## Density, mean nearest-neighbour distance and effective hole mass of crystals of three elements: calculated values

Calculations with PBE in CP2K 2026.2 provided the density, mean nearest-neighbour distance and effective hole mass of the 7 crystals of three elements collected in the following table. Unlike the other quantities, the mean atomic mass is determined by the formula alone and was not calculated. Calculations with PBE ordinarily yield slightly enlarged volumes and, in consequence, slightly reduced densities.

| crystal | structure | mean atomic mass (u) | density (g/cm³) | mean nearest-neighbour distance (Å) | hole mass (mₑ) |
|---|---|---|---|---|---|
| Hf3SiO8 | C2/m | 57.6 | 8.5 | 1.92 | 2.2 |
| ZrGeO4 | Cmmm | 38.0 | 5.4 | 1.98 | 1.8 |
| ZnSnO2 | Cm | 54.0 | 5.3 | 2.11 | 0.3 |
| BaSi2O5 | C2/m | 34.2 | 4.8 | 1.83 | 2.3 |
| MgGeAs2 | I-42d | 61.7 | 4.0 | 2.53 | 0.1 |
| TaNbS5 | Pmn2_1 | 62.0 | 3.3 | 2.27 | 0.9 |
| SrLiP | P-62m | 41.8 | 3.1 | 2.91 | 0.3 |

The effective hole mass ranges from 0.1 mₑ for MgGeAs2 to 2.3 mₑ for BaSi2O5. In general, the mean nearest-neighbour distance tends to be smaller where the effective hole mass is larger. TaNbS5 and ZnSnO2 do not follow the tendency. The effective hole mass is 0.9 mₑ for TaNbS5 and 0.3 mₑ for ZnSnO2, so larger for TaNbS5, while the mean nearest-neighbour distance of TaNbS5 (2.27 Å) is larger than that of ZnSnO2 (2.11 Å). The 4 crystals that contain oxygen have a mean effective hole mass of 1.6 mₑ, while the remaining crystals have a mean of 0.4 mₑ.